**Results: formation energy and entropy at 298 K of crystals that contain barium**

Below are the formation energy and entropy at 298 K of 16 crystals that contain barium. Every value was computed with PBEsol using VASP. These results say nothing about whether every crystal here can actually be made. Some are known only from calculations.

```
crystal        structure  formation energy (eV/atom)  entropy at 298 K (J/(K·mol of atoms))
Ba2ZrO4           I4/mmm                     -3.1814                                  29.50
BaMoO4            I4_1/a                     -2.6380                                  25.17
Ba2ZnWO6           Fm-3m                     -2.5705                                  24.75
BaTe           rock salt                     -1.7919                                  50.12
BaHgO2              R-3m                     -1.6457                                  35.07
BaLiSb          P6_3/mmc                     -0.9682                                  40.17
BaAuAs          P6_3/mmc                     -0.9513                                  46.64
BaPdAs             P-6m2                     -0.9479                                  44.10
BaIr2P2           I4/mmm                     -0.8977                                  33.39
BaAgAs             P-6m2                     -0.7922                                  44.65
BaAgBi          P6_3/mmc                     -0.6760                                  51.75
BaZn2P2           I4/mmm                     -0.6687                                  35.59
BaGe2          CdI2 type                     -0.5792                                  40.81
Ba2SrAl3Ge3H3         R3                     -0.5636                                  26.62
Ba2AlGaSi2H2          Cm                     -0.4903                                  25.29
Ba2SrAl3Si3H3         R3                     -0.4837                                  23.21
```

The entropy at 298 K is highest for BaAgBi and lowest for Ba2SrAl3Si3H3, at 51.75 J/(K·mol of atoms) and 23.21 J/(K·mol of atoms) respectively. Set against each other, the formation energy and the entropy at 298 K of these crystals show no clear connection.